### A table of density and shear modulus for crystals of space group P2/m

I calculated the density and shear modulus of 13 crystals of space group P2/m with MACE-MPA-0. The program used was MACE 0.3.16. The results are collected in the table.

\begin{tabular}{lrr}
\hline
crystal & density (g/cm³) & shear modulus (GPa) \\
\hline
Co4PdPt2Ru & 12.9 & 106.66 \\
NaLaZrTiO6 & 5.1 & 90.95 \\
TiV2WO8 & 5.7 & 72.90 \\
TiNbNi2Si4 & 5.7 & 70.56 \\
CoNiCu2 & 8.9 & 64.76 \\
Ti2FeMo & 7.0 & 64.01 \\
TaNb7P8 & 6.9 & 59.29 \\
IrMoTe2Se2 & 8.8 & 42.26 \\
RbYMg4As4 & 3.8 & 30.45 \\
NiCuSe2S2 & 5.4 & 26.04 \\
Pb6SeS5 & 7.4 & 24.26 \\
HfNb3 & 9.9 & 20.59 \\
InCuAu2Sn4 & 8.9 & 11.17 \\
\hline
\end{tabular}

Among these crystals, the shear modulus is highest for Co4PdPt2Ru, with 106.66 GPa. It is lowest for InCuAu2Sn4, with 11.17 GPa. Knowing the shear modulus of a crystal in this table does not help much to guess its density. Of the crystals in the table, 4 contain titanium. Their mean shear modulus is 74.61 GPa. The mean shear modulus of all others is 42.83 GPa.